Below are the mean nearest-neighbour distance and density for 12 crystals that contain bismuth, calculated with PET-OMat-S as implemented in UPET 0.3.1. Unlike the other columns, the mean atomic mass is simply worked out from the formula.

```
crystal,mean nearest-neighbour distance (Å),density (g/cm³),mean atomic mass (u)
BiPO4 (Pbcn),1.7088,6.70,50.7
RuBiO3 (R3m),2.0681,8.86,71.6
YBi2ClO4 (P4/mmm),2.4152,7.30,75.8
CuBiS2 (P4/mmm),2.7255,6.65,84.2
AgBiS2 (P4/mmm),2.7937,7.00,95.2
ScNiBi (half-Heusler),2.7062,8.51,104.2
In2BiP (R3m),2.6802,5.91,117.4
AlGa2InBi3As (Cm),2.6795,6.28,122.9
AgBiAsI (R3m),2.9178,7.41,129.7
Cd2Bi (P6/mmm),3.0903,8.93,144.6
In2Bi (cubic Laves),3.3354,8.21,146.2
SnBi (I-4m2),3.2325,8.57,163.8
```

On the whole, a higher mean atomic mass goes along with a larger mean nearest-neighbour distance in this set. One pair that goes against the trend is AlGa2InBi3As and CuBiS2. The mean atomic mass is 122.9 u for AlGa2InBi3As and 84.2 u for CuBiS2, while the mean nearest-neighbour distance is 2.6795 Å and 2.7255 Å, so the mean nearest-neighbour distance of AlGa2InBi3As is smaller despite its higher mean atomic mass.

In2BiP and AgBiS2 also go against the trend: In2BiP has the higher mean atomic mass (117.4 u against 95.2 u), yet its mean nearest-neighbour distance is smaller, at 2.6802 Å compared with 2.7937 Å for AgBiS2. Looking at the mean nearest-neighbour distance, the extremes are In2Bi at 3.3354 Å and BiPO4 at 1.7088 Å.